Results for crystals of space group P3m1: minimum optical phonon frequency, maximum zone-centre phonon frequency without LO shift, minimum direct gap and density

Runs with PBE+D3(BJ) in VASP give the minimum optical phonon frequency, maximum zone-centre phonon frequency without LO shift, minimum direct gap and density of 7 crystals of space group P3m1 shown below.

| crystal | min. optical phonon at Γ (cm⁻¹) | max. phonon at Γ, no LO shift (cm⁻¹) | minimum direct gap (eV) | density (g/cm³) |
|---|---|---|---|---|
| ZrHfSn2S8 | 15.86 | 357.39 | 1.6 | 4.74 |
| GaTlS2 | 20.61 | 303.25 | 0.3 | 5.84 |
| Sc2Te2ICl | 24.65 | 281.36 | 1.4 | 4.75 |
| W2Te3Se | 28.18 | 274.49 | 1.0 | 9.95 |
| Mg2TeS | 59.16 | 354.49 | 1.6 | 3.19 |
| ScGaO3 | 97.09 | 709.39 | 1.7 | 4.56 |
| TiPBr | 118.57 | 389.85 | 1.2 | 4.24 |

As a rule, where the maximum zone-centre phonon frequency without LO shift is higher, the density is lower. Exceptions exist, among them ScGaO3 and Mg2TeS. The maximum zone-centre phonon frequency without LO shift of ScGaO3 is higher (709.39 cm⁻¹ versus 354.49 cm⁻¹), while its density is higher (4.56 g/cm³ versus 3.19 g/cm³). The highest density belongs to W2Te3Se (9.95 g/cm³), the lowest to Mg2TeS (3.19 g/cm³).